Volume per atom and maximum zone-centre phonon frequency without LO shift of crystals of space group P-42m that contain sulfur

This table contains 10 crystals of space group P-42m that contain sulfur with their volume per atom and maximum zone-centre phonon frequency without LO shift, calculated with PET-OMat-S in UPET.

```
crystal,volume per atom (Å³),"max. phonon at Γ, no LO shift (cm⁻¹)"
Hg4Te2SeS,32.8,202.42
Mg4Te2SeS,29.4,294.19
Zn4Te2SeS,25.6,246.26
Zn2CdHgS4,23.2,288.84
Ag2AuAsS4,23.1,311.65
CaCdCu4Sn2S8,22.2,339.87
MgCdCu4Sn2S8,21.4,353.44
Li2AuAsS4,21.3,363.97
Ga2FeS4,21.2,323.78
Cu2AuAsS4,20.0,303.03
```

- Crystals with a larger volume per atom tend to have a lower maximum zone-centre phonon frequency without LO shift.
- One exception: volume per atom is 22.2 Å³ for CaCdCu4Sn2S8 and 20.0 Å³ for Cu2AuAsS4, while maximum zone-centre phonon frequency without LO shift is 339.87 cm⁻¹ for CaCdCu4Sn2S8 and 303.03 cm⁻¹ for Cu2AuAsS4, so the maximum zone-centre phonon frequency without LO shift of CaCdCu4Sn2S8 is higher despite its larger volume per atom.
- Volume per atom ranges from 20.0 Å³ for Cu2AuAsS4 to 32.8 Å³ for Hg4Te2SeS.
- Crystals that contain selenium (3 entries) have a mean volume per atom of 29.3 Å³, the others one of 21.8 Å³.